## Calculated Fermi velocity, bulk modulus and density for crystals that contain titanium

The table below gives the Fermi velocity, bulk modulus and density of 7 crystals that contain titanium, as calculated with optB88-vdW in CP2K 2026.2. No calculation was needed for the mean atomic mass, since it follows from the formula.

| crystal | structure | mean Fermi velocity (×10⁵ m/s) | mean atomic mass (u) | bulk modulus (GPa) | density (g/cm³) |
|---|---|---|---|---|---|
| TiSi | rock salt | 3.450 | 37.98 | 114 | 3.80 |
| TiB | rock salt | 5.709 | 29.34 | 173 | 4.18 |
| TiSeS | P3m1 | 3.258 | 52.97 | 39 | 4.19 |
| TiN | rock salt | 6.887 | 30.94 | 280 | 5.35 |
| TiZn3 | Cu3Au type | 3.473 | 61.00 | 98 | 6.66 |
| TiMo | Cmmm | 4.634 | 71.91 | 180 | 7.53 |
| TiTaC2 | P4/mmm | 6.763 | 63.21 | 292 | 9.80 |

Of all crystals listed, TiN has the highest Fermi velocity, at 6.887 ×10⁵ m/s, and TiSeS the lowest, at 3.258 ×10⁵ m/s. The Fermi velocity and the bulk modulus broadly rise together: the crystals with a higher Fermi velocity mostly have a higher bulk modulus. An exception is seen with TiB and TiMo: TiB has the higher Fermi velocity (5.709 ×10⁵ m/s against 4.634 ×10⁵ m/s), yet its bulk modulus (173 GPa) is lower than that of TiMo (180 GPa).